Table of outward shift of the neighbours and gap between filled and empty levels for sulfur vacancies

For 10 sulfur vacancies, the outward shift of the neighbours and gap between filled and empty levels were calculated with PBEsol, using VASP. The table collects the results.

| crystal | crystal structure | defect | mean outward shift of neighbours (Å) | gap between filled and empty levels (eV) |
|---|---|---|---|---|
| ZrHfS4 | – | S vacancy (next to 2 Hf and 1 Zr), sheet, cell of 35 atoms | 0.38 | 0.000 |
| Hg2TeS | P6_3mc | S vacancy, cell of 31 atoms | -0.12 | 0.000 |
| Hf2Sn2TeS7 | Cm | S vacancy (site 3 of 5), cell of 23 atoms | 0.12 | 0.190 |
| ZnCo2S4 | spinel | S vacancy, cell of 27 atoms | 0.06 | 0.231 |
| Pb2TeS | R-3m | S vacancy, cell of 27 atoms | -0.05 | 0.235 |
| SiSn3S8 | – | S vacancy (site 3 of 3), sheet, cell of 23 atoms | 0.05 | 0.479 |
| Sb2S3 | – | S vacancy (3-fold site), sheet, cell of 29 atoms | -0.16 | 0.847 |
| ZnS | P6_3mc | S vacancy (site 3 of 3), cell of 35 atoms | -0.33 | 2.027 |
| LiHS | Pmc2_1 | S vacancy (site 2 of 2), cell of 23 atoms | -1.57 | 3.494 |
| MgSO4 | Cmcm | S vacancy, cell of 35 atoms | -0.42 | 3.848 |

The S vacancy in ZrHfS4 has the largest outward shift of the neighbours in the table, 0.38 Å, and the S vacancy in LiHS has the smallest, at -1.57 Å. In general, the gap between filled and empty levels is smaller where the outward shift of the neighbours is larger, though not in every case. The tendency does not hold for the S vacancy in ZnCo2S4 and the S vacancy in Hg2TeS. The outward shift of the neighbours of the S vacancy in ZnCo2S4 is larger (0.06 Å against -0.12 Å), but its gap between filled and empty levels is larger (0.231 eV against 0.000 eV).